Calculated surface energy and mean nearest-neighbour distance of 10 films that contain yttrium. Method PET-OMat-S, program UPET 0.3.1.

| crystal | crystal structure | film | surface energy (J/m²) | mean nearest-neighbour distance (Å) |
|---|---|---|---|---|
| YCu2Ge2(100) | I4/mmm | 8.0 Å | 1.31 | 2.527 |
| YSc4N5(100) | C2/m | 14.1 Å | 2.68 | 2.163 |
| YAgPb(10-10) | P-62m | 6.5 Å | 1.02 | 2.973 |
| YSc(11-20) | WC type | 10.3 Å | 0.99 | 3.284 |
| Ba2YTaO6(110) | Fm-3m | 12.0 Å | 1.20 | 2.171 |
| YNbSN2(11-20) | P-6m2 | 5.5 Å | 0.86 | 2.134 |
| YAuGe(11-20) | P6_3mc | 8.8 Å | 1.16 | 2.697 |
| YC2(100) | I4/mmm | 3.6 Å | 1.06 | 1.683 |
| YScN2(110) | P4/mmm | 14.1 Å | 0.92 | 2.270 |
| Y2Sc3N5(010) | Immm | 4.7 Å | 0.94 | 2.172 |

Mean nearest-neighbour distance is largest for YSc(11-20) (3.284 Å) and smallest for YC2(100) (1.683 Å). No clear link between mean nearest-neighbour distance and surface energy appears here.